Minimum direct gaps for a set of crystals that contain mercury

The minimum direct gaps given here for 13 crystals that contain mercury are calculated values (LDA, FLEUR MaX-R8.1). Prior to these calculations, the crystal structures were relaxed with PBE. Values of the mean atomic mass were obtained from the formula, not from the calculations.

| crystal | structure | mean atomic mass (u) | minimum direct gap (eV) |
|---|---|---|---|
| CdCo4HgO8 | F-43m | 48.34 | 0.33 |
| MgCd2HgTe4 | Cm | 120.01 | 0.37 |
| Mg5HgTe4Se2 | P3m1 | 82.54 | 0.47 |
| Zn3HgS4 | P3m1 | 65.62 | 0.57 |
| HgPbS2 | P3m1 | 117.98 | 0.63 |
| Mg2CdHgTe4 | Cm | 109.00 | 0.70 |
| ZnHg2Te3 | C2 | 141.56 | 0.79 |
| MgHgS2 | P-4m2 | 72.25 | 0.87 |
| HgPbS2 | P-4m2 | 117.98 | 0.87 |
| Mg3HgO4 | Cmmm | 42.19 | 0.99 |
| Mg3HgS4 | P3m1 | 50.22 | 1.07 |
| Li2HgI4 | P-42m | 103.15 | 1.47 |
| RbHgF3 | cubic perovskite | 68.61 | 2.46 |

Among the listed crystals, the minimum direct gap is largest for RbHgF3 (2.46 eV) and smallest for CdCo4HgO8 (0.33 eV). Sorting the crystals by mean atomic mass does not produce any clear ordering in minimum direct gap.